# Debye temperature and elastic constant C13 for a set of crystals that contain oxygen

For each of 11 crystals that contain oxygen the table gives Debye temperature and elastic constant C13 from MACE-MPA-0 calculations run in MACE.

| crystal | structure | elastic Debye temperature (K) | C13 (GPa) |
|---|---|---|---|
| Mg3ZnO4 | R-3m | 710.3 | 74.3 |
| ZrNiO3 | R-3 | 514.0 | 89.2 |
| LaTiAl2O6 | P-3m1 | 502.4 | 144.5 |
| ZnCdSi2O6 | R3 | 492.6 | 36.8 |
| Sc3ZnGaCdO8 | R3m | 490.9 | 95.4 |
| GaInO3 | R3c | 481.3 | 95.3 |
| HfGeO4 | R-3m | 469.7 | 189.0 |
| Ga2CuAgO4 | P-6m2 | 414.8 | 74.8 |
| Na2NbBiO6 | R3 | 339.3 | 29.5 |
| Ta2CuHgO6 | R32 | 329.5 | 109.2 |
| Ba3AlO5 | I4/mcm | 227.6 | 49.7 |

Here the Debye temperature gives no clear indication of the elastic constant C13. LaTiAl2O6 and ZnCdSi2O6 have nearly the same Debye temperature (502.4 K and 492.6 K) but clearly different elastic constants C13 (144.5 GPa and 36.8 GPa).